Net spin moments per atom of crystals that contain manganese

SIESTA calculations with WC gave the net spin moments per atom of the 9 crystals that contain manganese in the table. The mean atomic mass follows directly from each formula and is not an output of the calculations.

<table>
<tr><th>crystal</th><th>net moment per atom (μB)</th><th>mean atomic mass (u)</th></tr>
<tr><td>MnBi (NiAs type)</td><td>1.75</td><td>131.96</td></tr>
<tr><td>Mn3Se2 (P4mm)</td><td>1.53</td><td>64.55</td></tr>
<tr><td>MnAsS (Pnma)</td><td>1.30</td><td>53.97</td></tr>
<tr><td>MnTlNi2 (Heusler)</td><td>1.07</td><td>94.18</td></tr>
<tr><td>MnCuO2 (C2/m)</td><td>1.00</td><td>37.62</td></tr>
<tr><td>MgMn4O8 (R-3m)</td><td>0.77</td><td>28.62</td></tr>
<tr><td>Mn3Hg2O8 (C2/m)</td><td>0.69</td><td>53.38</td></tr>
<tr><td>BaSrMnCoO5 (Pmmm)</td><td>0.64</td><td>46.54</td></tr>
<tr><td>MnS (R-3m)</td><td>0.00</td><td>43.50</td></tr>
</table>

The net spin moment per atom ranges from 0.00 μB for MnS to 1.75 μB for MnBi. A larger net spin moment per atom generally goes with a higher mean atomic mass here, though not in every case. An exception: MnCuO2 has a larger net spin moment per atom than Mn3Hg2O8 (1.00 μB against 0.69 μB), yet its mean atomic mass is lower (37.62 u against 53.38 u).